**Comparing change in volume per atom, substitution energy and distance to the site's neighbours across silicon-doped crystals that contain nitrogen**

The table below lists the change in volume per atom, substitution energy and distance to the site's neighbours of 14 silicon-doped crystals that contain nitrogen, and every value in it was calculated with PET-OMAD-S in UPET.

```
crystal      crystal structure                                                             defect  change in volume (%)  substitution energy (eV)  mean distance to neighbours (Å)
AlIn5N6                   P3m1                                         Si-doped, cell of 36 atoms                −2.941                     −2.75                            1.793
Al3Ga2InN6                  Cm                                         Si-doped, cell of 24 atoms                −1.847                     −1.14                            1.787
Sc3Ga2InN6                  Cm                                         Si-doped, cell of 24 atoms                −1.833                     −0.77                            2.018
GaAlN2                    P3m1                                         Si-doped, cell of 36 atoms                −1.221                     −1.33                            1.782
ScAlN2                    R-3m                                         Si-doped, cell of 28 atoms                −1.095                      1.34                            1.992
Ga2InN3                  I-4m2  Si-doped, +2% biaxial strain in the (001) plane, cell of 30 atoms                −0.873                     −1.38                            1.800
AlGa2N3                     R3                                         Si-doped, cell of 48 atoms                −0.840                     −1.31                            1.790
Al2PN                      R3m                                         Si-doped, cell of 28 atoms                −0.141                      2.11                            2.357
Al2Ga2AsPN2                 P2                                         Si-doped, cell of 32 atoms                 0.281                      1.67                            2.386
Zr8C3N5                     Cm                                         Si-doped, cell of 48 atoms                 2.094                      3.12                            2.457
Al4B3As6N                   Cm                                         Si-doped, cell of 42 atoms                 2.311                     −0.14                            2.388
AlB4PN4                    R3m                                         Si-doped, cell of 40 atoms                 2.519                      3.37                            1.709
AlGa4P2N3                  R3m                                         Si-doped, cell of 30 atoms                 4.730                      3.27                            2.353
Sc5InN6                   C2/m                                         Si-doped, cell of 24 atoms                 6.268                      6.40                            2.457
```

There is a clear trend between the substitution energy and the change in volume per atom. On the whole, the crystals with a higher substitution energy also show a larger change in volume per atom. An exception can be found in Si-doped Al3Ga2InN6 and Si-doped Ga2InN3. With −1.14 eV, Si-doped Al3Ga2InN6 has a higher substitution energy than Si-doped Ga2InN3 with −1.38 eV, yet its change in volume per atom (−1.847 %) is smaller than the change in volume per atom of Si-doped Ga2InN3 (−0.873 %).

We see the same kind of exception when we compare Si-doped Al2PN with Si-doped Al4B3As6N. The substitution energy of Si-doped Al2PN is higher, 2.11 eV rather than −0.14 eV, but its change in volume per atom is smaller, with −0.141 % for Si-doped Al2PN and 2.311 % for Si-doped Al4B3As6N. Reading down the column, we find that the substitution energy is highest for Si-doped Sc5InN6, at 6.40 eV, and lowest for Si-doped AlIn5N6, at −2.75 eV. It can also help to split the table into groups. The 4 crystals that contain phosphorus have a mean substitution energy of 2.60 eV, while the rest have a mean of 0.20 eV.